Calculation of density of states near the Fermi level and work function for films that contain magnesium

For 10 films that contain magnesium, the density of states near the Fermi level and work function were calculated with Quantum ESPRESSO at the PBEsol level. The results are given in the table.

| crystal | crystal structure | film | DOS within 0.2 eV of the Fermi level (states/eV per atom) | work function (eV) |
|---|---|---|---|---|
| MgCdAu2(110) | – | 9 Å, Cd at the surface | 0.33 | 4.53 |
| MgScPtSi(10-10) | P6_3mc | 11.2 Å | 0.38 | 3.34 |
| MgSi(010) | P-1 | 5.8 Å | 0.31 | 3.29 |
| MgAg2Au3(11-20) | – | 9 Å, Mg at the surface | 0.30 | 3.96 |
| MgAlB4(100) | Immm | 4.6 Å | 0.36 | 4.71 |
| MgZn2(10-10) | P6_3/mmc | 13.4 Å | 0.33 | 3.96 |
| MgCu3(11-20) | R-3m | 5.4 Å | 0.44 | 3.84 |
| MgPdO2(10-10) | R-3m | 4.4 Å | 0.69 | 4.91 |
| MgAgSn(001) | – | 10 Å, Sn at the surface | 0.34 | 3.87 |
| NaMgTl2(001) | – | 8 Å, Mg at the surface | 0.69 | 3.68 |

Of all entries, MgPdO2(10-10) has the largest work function and MgSi(010) the smallest, with 4.91 eV and 3.29 eV respectively. For the crystals listed, the density of states near the Fermi level does not follow the work function in any evident way.